## Screening of indium vacancies: outward shift of the neighbours and maximum shift of a host atom

The 6 indium vacancies considered here were each calculated with r2SCAN, using the unnamed plane-wave code, and their outward shift of the neighbours and maximum shift of a host atom are collected in the table.

<table>
<tr><th>crystal</th><th>crystal structure</th><th>defect</th><th>mean outward shift of neighbours (Å)</th><th>max. shift of a host atom (Å)</th></tr>
<tr><td>InAg3</td><td>Cu3Au type</td><td>In vacancy, cell of 31 atoms</td><td>-0.056</td><td>0.06</td></tr>
<tr><td>Ca3InO</td><td>Pm-3m</td><td>In vacancy, cell of 34 atoms</td><td>0.068</td><td>0.08</td></tr>
<tr><td>In3Te4</td><td>Fd-3m</td><td>In vacancy (4-fold site), cell of 27 atoms</td><td>-0.063</td><td>0.22</td></tr>
<tr><td>In6SbAs5</td><td>Pm</td><td>In vacancy (site 5 of 6), cell of 23 atoms</td><td>-0.192</td><td>0.25</td></tr>
<tr><td>GaIn2As3</td><td>Imm2</td><td>In vacancy, cell of 29 atoms</td><td>-0.223</td><td>0.34</td></tr>
<tr><td>In5Sb2AsP2</td><td>Cm</td><td>In vacancy (site 2 of 5), cell of 29 atoms</td><td>-0.642</td><td>2.36</td></tr>
</table>

The outward shift of the neighbours ranges from -0.642 Å for the In vacancy in In5Sb2AsP2 to 0.068 Å for the In vacancy in Ca3InO. In the majority of cases, the crystals of larger maximum shift of a host atom are those of smaller outward shift of the neighbours. An exception is the In vacancy in Ca3InO. Its maximum shift of a host atom (0.08 Å) is larger than that of the In vacancy in InAg3 (0.06 Å), yet its outward shift of the neighbours, 0.068 Å, is larger than the -0.056 Å of the In vacancy in InAg3. Crystals that contain arsenic, 3 in number, show a mean outward shift of the neighbours of -0.352 Å, while the others show -0.017 Å.